**Crystals of space group Amm2: transverse speed of sound, band gap and maximum zone-centre phonon frequency without LO shift**

The table lists transverse speed of sound, band gap and maximum zone-centre phonon frequency without LO shift for 9 crystals of space group Amm2. We compute every value with PBE, running VASP 6.6.1. Keep in mind that PBE usually underestimates band gaps compared with measurements.

```
crystal	transverse speed of sound (km/s)	band gap (eV)	max. phonon at Γ, no LO shift (cm⁻¹)
Al4AsP3	4.1	1.349	417.39
Al4SbP3	3.7	0.433	417.53
Zr3Ru2WSi3	3.6	0.000	400.92
AlGa3SbP3	3.2	0.000	428.44
Al4BiP3	3.2	0.000	417.22
YbScSi2	3.0	0.000	384.06
Pd5PtSi3	2.3	0.000	360.75
Ca2ZnPt	1.9	0.000	204.26
CdHg3SeS3	1.5	0.000	260.66
```

AlGa3SbP3 has the highest maximum zone-centre phonon frequency without LO shift in the table, 428.44 cm⁻¹, and Ca2ZnPt has the lowest, 204.26 cm⁻¹. The table shows a clear tendency. Crystals whose maximum zone-centre phonon frequency without LO shift is higher mostly have a transverse speed of sound that is higher too. Not every pair follows it. AlGa3SbP3 has a maximum zone-centre phonon frequency without LO shift of 428.44 cm⁻¹ and Al4AsP3 one of 417.39 cm⁻¹, but the transverse speed of sound of AlGa3SbP3 is 3.2 km/s, which is lower than the 4.1 km/s of Al4AsP3. We get a mean maximum zone-centre phonon frequency without LO shift of 420.14 cm⁻¹ for the 4 crystals that contain phosphorus and 322.13 cm⁻¹ for all the others.